## Table of volume per atom, maximum zone-centre phonon frequency without LO shift, Grüneisen parameter and transverse speed of sound for crystals of two elements

For 10 crystals of two elements, the volume per atom, maximum zone-centre phonon frequency without LO shift, Grüneisen parameter and transverse speed of sound were calculated with PET-OMAD-S in UPET. The results follow.

```
crystal,structure,volume per atom (Å³),"max. phonon at Γ, no LO shift (cm⁻¹)",Grüneisen parameter at 300 K,transverse speed of sound (km/s)
RuB2,Fddd,8.753,699.0,1.03,4.8
MnSi,CsCl type,10.598,364.6,1.99,3.9
SiO2,P3_221,12.890,1124.9,0.29,4.0
Al2S3,R-3c,17.085,404.6,1.23,4.3
BSb,zinc blende,17.813,590.5,0.81,3.4
MoSb,WC type,19.090,259.0,1.35,2.8
GaP,zinc blende,20.105,347.6,0.62,3.3
CdCl2,Pnnm,24.423,272.6,1.50,1.8
CaTl,CsCl type,28.001,131.7,1.52,1.5
SiPb2,fluorite,28.367,155.9,1.96,0.8
```

No crystal in the table exceeds the transverse speed of sound of RuB2, which is 4.8 km/s. None falls below that of SiPb2, which is 0.8 km/s. Where the transverse speed of sound is higher, the volume per atom is mostly smaller. Al2S3 and MnSi depart from this. Al2S3 has the higher transverse speed of sound (4.3 km/s against 3.9 km/s), yet its volume per atom is larger (17.085 Å³ against 10.598 Å³).